We calculated the net spin moment per atom, mean nearest-neighbour distance, density and formation energy of 10 crystals that contain strontium with PBEsol in VASP 6.6.1. The results are collected in the table below.

```
crystal               net moment per atom (μB)  mean nearest-neighbour distance (Å)  density (g/cm³)  formation energy (eV/atom)
SrMnCuAs2 (I-4m2)                        0.741                                 2.61              6.1                       −0.55
SrVNiAs2 (I-4m2)                         0.203                                 2.57              6.1                       −0.72
Sr3Fe2Br2O5 (I4/mmm)                     0.616                                 2.28              5.2                       −2.16
Sr2VSbO6 (Fm-3m)                         0.200                                 2.14              6.0                       −2.43
Sr3ZrTiRuO9 (P3m1)                       0.133                                 2.12              5.7                       −2.87
SrZrRuPbO6 (I-4)                         0.200                                 2.11              7.5                       −2.25
SrZrRu2O6 (Fm-3m)                        0.166                                 2.09              6.8                       −1.54
SrMgZrVO6 (F-43m)                        0.097                                 2.08              4.8                       −2.76
SrCaHfMnO6 (Pmmm)                        0.300                                 2.07              6.3                       −2.88
SrCaVO4 (I4mm)                           0.118                                 2.04              4.7                       −2.89
```

Of all crystals in the table, SrMnCuAs2 has the highest formation energy and SrCaVO4 the lowest. The table shows a tendency for the formation energy to increase with the mean nearest-neighbour distance. Some crystals do not fit this tendency. The tendency does not hold for Sr2VSbO6 and SrZrRu2O6. For Sr2VSbO6, the mean nearest-neighbour distance is 2.14 Å and the formation energy is −2.43 eV/atom. For SrZrRu2O6, they are 2.09 Å and −1.54 eV/atom. So Sr2VSbO6 has the larger mean nearest-neighbour distance but the lower formation energy. SrZrRu2O6 and SrMgZrVO6 have nearly the same mean nearest-neighbour distance (2.09 Å and 2.08 Å), but clearly different formation energies (−1.54 eV/atom and −2.76 eV/atom).